**Table of density and volume per atom for crystals that contain oxygen**

This table holds the density and volume per atom that I calculated for 6 crystals that contain oxygen. The calculations were done with PBE+rVV10 in VASP. I did not calculate the mean atomic mass. It is taken from the formula of each crystal.

| crystal | structure | density (g/cm³) | mean atomic mass (u) | volume per atom (Å³) |
|---|---|---|---|---|
| HfO2 | rutile | 9.25 | 70.2 | 12.59 |
| BPO4 | I-4 | 2.74 | 17.6 | 10.67 |
| BaTiO3 | P4mm | 5.86 | 46.6 | 13.21 |
| CdO | rock salt | 7.93 | 64.2 | 13.45 |
| BiClO | P4/nmm | 7.62 | 86.8 | 18.93 |
| MgO2 | Pa-3 | 3.24 | 18.8 | 9.61 |

The volume per atom and the mean atomic mass tend to rise together: a larger volume per atom usually comes with a higher mean atomic mass. This does not hold for BPO4 and MgO2. Although BPO4 has the larger volume per atom (10.67 Å³ against 9.61 Å³), its mean atomic mass of 17.6 u is lower than that of MgO2, 18.8 u. Of all the crystals, BiClO has the largest volume per atom, at 18.93 Å³, and MgO2 has the smallest, at 9.61 Å³.